Crystals of space group P3m1: calculated densities of states at the Fermi level

For 6 crystals of space group P3m1, the densities of states at the Fermi level were determined by calculation. The method was PBEsol and the code was GPAW. Structural relaxation was carried out beforehand at the PBE+D3(BJ) level. The mean atomic mass listed in the table is obtained from the composition alone and not from the calculations.

```
crystal    mean atomic mass (u)  DOS at the Fermi level (states/eV per atom)
NbMoSe2S2                  68.5                                         0.49
MoSnSe2S2                  72.8                                         0.27
ReMoSe2S2                  84.0                                         0.51
ReSnSe2S2                  87.8                                         0.50
HfReSe2S2                  97.8                                         0.59
ReWSe2S2                   98.7                                         0.52
```

On the whole, the data show a positive tendency, with a higher density of states at the Fermi level mostly found alongside a higher mean atomic mass. One exception is MoSnSe2S2 relative to NbMoSe2S2. The mean atomic mass is 72.8 u for MoSnSe2S2 and 68.5 u for NbMoSe2S2, but the density of states at the Fermi level of MoSnSe2S2, 0.27 states/eV per atom, is lower than the 0.49 states/eV per atom of NbMoSe2S2.